The table lists the work function and density of states near the Fermi level of 11 films that contain gold. All values come from calculations with LDA in SIESTA 5.4.2. Before these calculations, a relaxation with r2SCAN fixed the crystal structures.

| crystal | crystal structure | film | work function (eV) | DOS within 0.2 eV of the Fermi level (states/eV per atom) |
|---|---|---|---|---|
| CuAuSnBi(11-20) | P3m1 | 6.5 Å | 4.6 | 0.5 |
| Zr5HfAgAu2(100) | Fmm2 | 9.2 Å | 3.4 | 1.2 |
| NiAuSn(001) | I4/mmm | 12.5 Å | 4.6 | 0.7 |
| InAu3Sb2(001) | I4/mmm | 8.6 Å | 4.9 | 0.4 |
| Nb8Au(110) | I4/mmm | 20.5 Å | 4.3 | 1.0 |
| SrAuSi3(100) | I4mm | 6.6 Å | 3.9 | 0.5 |
| ZrAu2(110) | I4/mmm | 12.5 Å | 4.5 | 0.5 |
| CuAuSn2(11-20) | P312 | 11.0 Å | 4.4 | 0.4 |
| Li2GaAu(110) | F-43m | 8.7 Å | 3.9 | 0.3 |
| BaAu2Sn2(100) | P4/nmm | 9.5 Å | 3.6 | 0.5 |
| MgGaAu2(10-10) | P6_3/mmc | 11.4 Å | 4.2 | 0.3 |

InAu3Sb2(001) shows the largest work function in the table, at 4.9 eV, while Zr5HfAgAu2(100) shows the smallest work function, at 3.4 eV. The table reveals no clear link between the work function and the density of states near the Fermi level.